The following values are calculated, not measured: maximum shift of a host atom and outward shift of the neighbours for 8 point defects in crystals that contain silicon, obtained with PET-OMat-S in UPET 0.3.1.

| crystal | crystal structure | defect | max. shift of a host atom (Å) | mean outward shift of neighbours (Å) |
|---|---|---|---|---|
| SiGe | Imm2 | Ge-on-Si antisite, cell of 32 atoms | 0.054 | 0.045 |
| SiC | wurtzite | C vacancy, cell of 35 atoms | 0.056 | 0.056 |
| NaAlSi | P4/nmm | Al-on-Na antisite, cell of 24 atoms | 0.114 | -0.046 |
| ZrHfSi2O8 | I-4m2 | Si vacancy (site 2 of 2), cell of 35 atoms | 0.118 | 0.088 |
| Ba5Si3 | P4/ncc | Si vacancy (next to 1 Si), cell of 31 atoms | 0.171 | 0.034 |
| RuSi | P2_13 | Si-on-Ru antisite, cell of 32 atoms | 0.222 | 0.001 |
| Si7Ge5 | Cm | Si vacancy (site 7 of 7), cell of 23 atoms | 0.845 | 0.203 |
| Si5Sn3 | P1 | Si vacancy (site 1 of 5), cell of 31 atoms | 0.905 | -0.349 |

In this set of crystals, the outward shift of the neighbours and the maximum shift of a host atom do not appear to be related in any clear way. At the upper end of the outward shift of the neighbours values is the Si vacancy in Si7Ge5 with 0.203 Å. At the lower end is the Si vacancy in Si5Sn3 with -0.349 Å.